Calculated band gap, elastic constant C44, density and lattice parameter a for crystals of space group I-4m2

For 12 crystals of space group I-4m2 I calculated the band gap, elastic constant C44, density and lattice parameter a with LDA, using GPAW 26.7.0, and collected the results below.

```
crystal    band gap (eV)  C44 (GPa)  density (g/cm³)   a (Å)
ZrGeO4              3.25       39.7             5.23  3.7735
Mg2CdS3             2.36       28.1             3.17  4.0041
AlGa2AsP2           1.34       61.3             4.04  3.8955
Al2InAs2P           1.22       48.7             4.20  4.0259
AlIn2AsP2           0.91       46.0             4.58  4.0703
TiSi2C3             0.79       67.5             3.53  3.1265
AlGa2P2N            0.63       69.3             3.99  3.6313
AlGa2SbP2           0.55       52.8             4.33  3.9970
MgHg2Te3            0.19       19.0             6.81  4.5561
In2BAsP2            0.00       42.9             5.16  3.7576
In3SbAs2            0.00       33.9             5.84  4.3708
CdHg2S3             0.00       25.4             6.92  4.1045
```

AlGa2P2N has the highest elastic constant C44 in the table at 69.3 GPa, and MgHg2Te3 the lowest at 19.0 GPa. Elastic constant C44 and lattice parameter a tend to move in opposite directions here. The crystals with a higher elastic constant C44 mostly show a smaller lattice parameter a. Compare Al2InAs2P and ZrGeO4: Al2InAs2P has an elastic constant C44 of 48.7 GPa and ZrGeO4 one of 39.7 GPa, so Al2InAs2P has the higher elastic constant C44. Its lattice parameter a is larger, though: 4.0259 Å for Al2InAs2P, 3.7735 Å for ZrGeO4. One thing to remember: LDA tends to underestimate band gaps relative to measurement.